The table below lists minimum direct gaps for 7 crystals that contain hydrogen. These are calculated values, obtained with SCAN0 using VASP 6.6.1. For the structures themselves, a relaxation with HSE06+D3 was done first, and these calculations start from it. The mean atomic mass in the table is not a calculated result. It follows directly from the formula.

```
crystal    structure  minimum direct gap (eV)  mean atomic mass (u)
TeH4CN2       P2_1/c                     5.09                    21
PTeH2C8F3        P-1                     2.56                    21
PH2SeC8F3        P-1                     3.06                    18
H4SeCN2       P2_1/c                     5.75                    15
PH2C8OF3         P-1                     3.07                    13
H4CSN2        P2_1/c                     6.51                    10
H4CN2O        P2_1/c                     7.25                     8
```

The mean atomic mass and the minimum direct gap broadly run in opposite directions here. A higher mean atomic mass usually means a smaller minimum direct gap, though not in every case. TeH4CN2 and PH2SeC8F3 are a case where the trend breaks. Although TeH4CN2 has the higher mean atomic mass, at 21 u versus 18 u, its minimum direct gap is larger, at 5.09 eV versus 3.06 eV. H4CN2O has the largest minimum direct gap, at 7.25 eV, while PTeH2C8F3 has the smallest, at 2.56 eV. The mean minimum direct gap is 2.90 eV for the 3 crystals that contain fluorine and 6.15 eV for all the others.